### Crystals that contain tellurium: elastic constant C13, Poisson's ratio, elastic constant C12 and elastic constant C44

For 16 crystals that contain tellurium, the elastic constant C13, Poisson's ratio, elastic constant C12 and elastic constant C44 were computed with PET-OMat-S, using UPET. The results are given in the table.

\begin{tabular}{lrrrrr}
\hline
crystal & structure & C13 (GPa) & Poisson's ratio & C12 (GPa) & C44 (GPa) \\
\hline
CrPtTe2 & P-3m1 & 54.7 & 0.415 & 70.35 & 10.02 \\
CuPTe2 & R-3m & 53.3 & 0.310 & 49.65 & 37.41 \\
MnCuTeSe & R3m & 46.0 & 0.329 & 46.88 & 22.25 \\
Hg3SnTe2S2 & P4/mmm & 40.7 & 0.354 & 38.13 & 14.05 \\
MnCdTe2 & P-3m1 & 37.8 & 0.399 & 38.39 & 6.72 \\
In2TeS & R-3m & 37.0 & 0.375 & 42.48 & 13.41 \\
Zn3Cd2Te2S3 & R3m & 32.2 & 0.320 & 34.74 & 18.55 \\
Zn5Te2S3 & R3m & 31.1 & 0.294 & 37.30 & 21.82 \\
Zn8Te3Se4S & P3m1 & 28.5 & 0.300 & 37.75 & 19.84 \\
Mg2TeSe & P-6m2 & 28.2 & 0.305 & 36.45 & 16.47 \\
Zn3Te2S & P3m1 & 25.3 & 0.287 & 32.63 & 20.77 \\
Tl2GeTe & I-42d & 22.4 & 0.289 & 23.27 & 19.51 \\
MgTe & R3m & 21.5 & 0.349 & 27.59 & 9.44 \\
Sr3Te2Se & P-6m2 & 18.9 & 0.260 & 22.20 & 19.53 \\
LiSnTeSe & R3m & 16.7 & 0.258 & 27.84 & 19.39 \\
KNaTe & P4/nmm & 11.8 & 0.260 & 4.99 & 9.16 \\
\hline
\end{tabular}

The Poisson's ratio ranges from 0.258 for LiSnTeSe to 0.415 for CrPtTe2. The Poisson's ratio and the elastic constant C13 tend to go together in this table: a higher Poisson's ratio usually comes with a higher elastic constant C13. Compare MgTe with Zn5Te2S3. Although MgTe has the higher Poisson's ratio (0.349 versus 0.294), its elastic constant C13 of 21.5 GPa is lower than the 31.1 GPa of Zn5Te2S3. Compare CuPTe2 and Mg2TeSe. Their Poisson's ratios are almost equal, 0.310 and 0.305, while the elastic constant C13 is 53.3 GPa for CuPTe2 and 28.2 GPa for Mg2TeSe.